Calculated band gap and mean nearest-neighbour distance of sheets that contain gallium

For 9 sheets that contain gallium, the table gives the band gap and mean nearest-neighbour distance as calculated with r2SCAN in the unnamed plane-wave code.

\begin{tabular}{lrr}
\hline
crystal & band gap (eV) & mean nearest-neighbour distance (Å) \\
\hline
AlGa2In3Se6 & 2.08 & 2.5485 \\
Ga3Te2S & 2.02 & 2.4705 \\
AlGa7Te2Se2S4 & 2.02 & 2.3904 \\
Ga4Te2SeS & 1.79 & 2.4642 \\
GaIn3Te4 & 1.66 & 2.7350 \\
Ga2TeS & 1.38 & 2.4696 \\
GaInTe3 & 0.49 & 2.7135 \\
GaGeSbTe4 & 0.00 & 2.8650 \\
Sc3GaTe5Se & 0.00 & 2.7675 \\
\hline
\end{tabular}

The mean nearest-neighbour distance tends to fall as the band gap rises. An exception: AlGa2In3Se6, with a larger band gap than Ga4Te2SeS (2.08 eV against 1.79 eV), has a mean nearest-neighbour distance of 2.5485 Å, which is larger than the 2.4642 Å of Ga4Te2SeS. For the 4 crystals that contain sulfur, the band gap averages 1.80 eV, compared with 0.85 eV for all others.